### Band gaps of crystals that contain tin

The values in this table were calculated, not taken from elsewhere: band gaps for 17 crystals that contain tin, from HSE06 runs in VASP 6.6.1. Before these runs, the structures had already been relaxed with r2SCAN+rVV10. Unlike the other columns, the mean atomic mass came from the formula alone.

| crystal | structure | mean atomic mass (u) | band gap (eV) |
|---|---|---|---|
| SnSb2Te4 | C2/m | 124.7 | 0.51 |
| SnTe | Cmc2_1 | 123.2 | 0.54 |
| GeSnTe4 | P-3m1 | 117.0 | 0.00 |
| Sn4Te3S | Cmc2_1 | 111.2 | 0.89 |
| HfPt2SnSe8 | P2/m | 109.9 | 0.84 |
| Sn2SeS | Pmn2_1 | 87.1 | 1.05 |
| Ge4Sn4Se7S | P1 | 84.4 | 1.30 |
| BaSnBr2O2 | P4mm | 74.6 | 0.63 |
| MoSn2Se3S3 | Cm | 74.1 | 0.40 |
| ZnSn4S5 | I4/mmm | 70.1 | 0.47 |
| SnC | P6_3/mmc | 65.4 | 0.58 |
| GeSnS2 | P2_1/c | 63.9 | 1.52 |
| SnS2 | P6_3mc | 60.9 | 2.16 |
| GeSn3O6 | R3 | 52.5 | 3.41 |
| Ge3SnO6 | R3 | 43.3 | 3.89 |
| GeSnO4 | P-3m1 | 42.6 | 3.67 |
| Ca2GeSnF8 | P4mm | 35.3 | 4.80 |

The band gap and the mean atomic mass tended to move in opposite directions: where the band gap was larger, the mean atomic mass was mostly lower. This did not hold for Sn4Te3S compared with ZnSn4S5. With a larger band gap of 0.89 eV against 0.47 eV, Sn4Te3S still had a higher mean atomic mass, 111.2 u against 70.1 u.